# Crystals of space group P3m1 compared by elastic constant C44 and minimum optical phonon frequency

The table below lists the elastic constant C44 and minimum optical phonon frequency of 19 crystals of space group P3m1, all calculated with PBE in VASP 6.6.1.

| crystal | C44 (GPa) | min. optical phonon at Γ (cm⁻¹) |
|---|---|---|
| BaZn2TeC | 25.81 | 60 |
| CaTiTeO2 | 42.20 | 103 |
| Al2Ga4As3P3 | 35.83 | 41 |
| ZnCdTe2 | 13.84 | 32 |
| Mg2PI | 7.37 | 63 |
| HfMoCN | 135.59 | 135 |
| Al3As2P | 37.20 | 68 |
| ScAlGaN3 | 105.96 | 125 |
| AlMoN2 | 62.86 | 166 |
| GaAgO2 | 12.61 | 32 |
| Zn2BeSeS2 | 30.70 | 57 |
| YScGaN3 | 69.00 | 83 |
| Al4Bi2SbP | 21.41 | 27 |
| TiAlCo | 34.95 | 90 |
| Cd4Te2SeS | 11.69 | 27 |
| BeCd2Te2Se | 14.11 | 26 |
| Ga2InAs2P | 31.73 | 45 |
| ZnCdSe2 | 16.49 | 41 |
| CdHgS2 | 13.73 | 32 |

As a general trend, a crystal with a higher minimum optical phonon frequency tends to have a higher elastic constant C44 too. The trend does not hold for Mg2PI and Al4Bi2SbP. Although the minimum optical phonon frequency of Mg2PI is higher (63 cm⁻¹ against 27 cm⁻¹), its elastic constant C44 of 7.37 GPa is lower than the 21.41 GPa of Al4Bi2SbP.